The rows hold 6 crystals of space group Pmmn that contain oxygen. Their net spin moment per atom and band gap on the k-point mesh are calculated values, obtained with r2SCAN in VASP. The structures were relaxed beforehand with PBE+U. Gaps under 0.1 eV are given as zero. The mean atomic masses need no calculation. The formulas fix them.

| crystal | net moment per atom (μB) | mean atomic mass (u) | gap on the k-point mesh (eV) |
|---|---|---|---|
| MnAu2O3 | 0.00 | 82.81 | 0.00 |
| Na2LiCr4O8 | 0.73 | 25.93 | 0.00 |
| K2CrSiO5 | 0.22 | 26.47 | 0.59 |
| CaVNiO4 | 0.43 | 30.53 | 0.69 |
| RbTl2CoO3 | 0.00 | 85.88 | 1.19 |
| CaCr4CdO8 | 0.00 | 34.89 | 2.17 |

Sort the rows by mean atomic mass, and the net spin moment per atom mostly falls. CaVNiO4 breaks the tendency. With 30.53 u, its mean atomic mass is higher than the 26.47 u of K2CrSiO5. Its net spin moment per atom of 0.43 μB is larger than the 0.22 μB of K2CrSiO5.